Results for single layers: electron affinity, band gap and ionisation energy

This page gives calculated electron affinity, band gap and ionisation energy for 11 single layers. The calculations were done in GPAW 26.7.0 at the PBE0@PBE level. All geometries were relaxed with PBE+D3(BJ) beforehand.

| crystal | electron affinity (eV) | band gap (eV) | ionisation energy (eV) |
|---|---|---|---|
| MgZnCl4 | 2.493 | 6.880 | 9.4 |
| NaGeI3 | 2.539 | 4.373 | 6.9 |
| WSeS | 2.915 | 3.002 | 5.9 |
| MgPb3I8 | 2.951 | 4.082 | 7.0 |
| ZnCdCl4 | 2.990 | 6.225 | 9.2 |
| LiBiBr2Cl2 | 3.065 | 4.598 | 7.7 |
| SiGe5P6 | 3.324 | 3.017 | 6.3 |
| AgSbBr4 | 3.982 | 3.450 | 7.4 |
| Zr3HfSe8 | 4.420 | 1.918 | 6.3 |
| SnS2 | 4.598 | 3.089 | 7.7 |
| ZrMo2O8 | 4.618 | 5.753 | 10.4 |

The band gap ranges from 1.918 eV for Zr3HfSe8 up to 6.880 eV for MgZnCl4. On the whole, the ionisation energy and the band gap go up together: a higher ionisation energy tends to come with a larger band gap. SnS2 and NaGeI3 do not follow this. The ionisation energy of SnS2 is higher (7.7 eV versus 6.9 eV), but its band gap of 3.089 eV is smaller than the 4.373 eV of NaGeI3. The 3 crystals that contain chlorine have a mean band gap of 5.901 eV, the others one of 3.586 eV.